The table lists the mean nearest-neighbour distance and maximum atomic spin moment of 10 crystals that contain tellurium. All values were calculated with PBEsol in GPAW.

| crystal | structure | mean nearest-neighbour distance (Å) | max. spin moment of an atom (μB) |
|---|---|---|---|
| CrFeTeSe | P3m1 | 2.521 | 2.8 |
| Cr3Ag2TeSe5S | P31m | 2.421 | 0.6 |
| MnCrTe2 | P-3m1 | 2.756 | 3.5 |
| Rb2MnTe2 | Ibam | 3.094 | 4.1 |
| FePb2TeSe2 | P3m1 | 2.849 | 3.1 |
| Ti2Te2O | P-6m2 | 2.430 | 0.6 |
| Mn2TeSe | P3m1 | 2.579 | 4.2 |
| MnZnTe2 | R-3m | 2.774 | 3.5 |
| Ba2FeTeO6 | Fm-3m | 2.206 | 3.7 |
| Mn2TeO | R-3m | 2.363 | 3.7 |

The largest mean nearest-neighbour distance in the table belongs to Rb2MnTe2, at 3.094 Å. The smallest belongs to Ba2FeTeO6, at 2.206 Å. The maximum atomic spin moment does not tell us much about the mean nearest-neighbour distance here.